This table holds calculated elastic constant C13, Young's modulus, transverse speed of sound and mean nearest-neighbour distance for 12 crystals that contain manganese. The method was SevenNet-0, and the program was SevenNet 0.13.0.

| crystal | structure | C13 (GPa) | Young's modulus (GPa) | transverse speed of sound (km/s) | mean nearest-neighbour distance (Å) |
|---|---|---|---|---|---|
| MnFeCo2 | P4mm | 350 | 278.1 | 3.3 | 2.4012 |
| MnIr | P4/mmm | 164 | 221.0 | 2.3 | 2.6288 |
| La2Ti3MnO10 | I-4m2 | 102 | 149.0 | 3.3 | 1.9978 |
| MnFeCo3Ni3 | R-3m | 81 | 124.6 | 2.3 | 2.5020 |
| Mn2Mo | P6_3/mmc | 201 | 124.4 | 2.2 | 2.4511 |
| Nb2Mn3Mo | R-3m | 170 | 114.4 | 2.2 | 2.6213 |
| Ti2MnSnO6 | R3 | 78 | 109.6 | 2.9 | 1.9769 |
| Ti2V2Mn2FeCo | P4mm | 173 | 86.5 | 2.1 | 2.4739 |
| Zr2NbMn8Al | P3m1 | 145 | 82.4 | 2.0 | 2.5065 |
| MnCuTe2 | R-3m | 50 | 65.1 | 1.9 | 2.7755 |
| MnPd | P4/mmm | 141 | 63.2 | 1.6 | 2.7117 |
| SrMnNiAs2 | I-4m2 | 43 | 59.3 | 1.9 | 2.5673 |

In most cases, where the Young's modulus is higher, the transverse speed of sound is higher. Not all pairs follow the trend. Mn2Mo has a higher Young's modulus than Ti2MnSnO6 (124.4 GPa vs. 109.6 GPa). Its transverse speed of sound is lower, though: 2.2 km/s vs. 2.9 km/s. The 3 crystals that contain titanium have a mean transverse speed of sound of 2.8 km/s. The rest average 2.2 km/s.